In the table, 9 crystals of space group Pmmm are given with their formation energy, bulk modulus and volume per atom, which were obtained from PET-OMat-S calculations in UPET.

| crystal | formation energy (eV/atom) | bulk modulus (GPa) | volume per atom (Å³) |
|---|---|---|---|
| Mn3Fe2Ni3 | -0.01 | 104.24 | 11.277 |
| AlCuRh | -0.31 | 123.67 | 16.219 |
| Al4NiCu2Pt | -0.51 | 140.17 | 13.352 |
| TiTaSiGe | -0.32 | 144.64 | 16.095 |
| Zn2NiPt | -0.40 | 157.60 | 13.395 |
| NiIr2RuSi8 | -0.42 | 169.81 | 14.992 |
| Al4CoNi2Ru | -0.66 | 170.57 | 12.348 |
| Sc2AlGaN4 | -1.18 | 199.87 | 10.509 |
| TiTaPtRu | -0.58 | 217.04 | 15.752 |

Among the listed crystals, the bulk modulus is highest for TiTaPtRu, at 217.04 GPa, and lowest for Mn3Fe2Ni3, at 104.24 GPa. When the crystals are compared by bulk modulus, those with the higher values are mostly found to have a lower formation energy. This does not hold for every pair. Zn2NiPt has a higher bulk modulus than Al4NiCu2Pt (157.60 GPa against 140.17 GPa), but a higher formation energy (-0.40 eV/atom against -0.51 eV/atom). A mean bulk modulus of 185.81 GPa is found for the 3 crystals that contain ruthenium, compared with 145.03 GPa for the rest.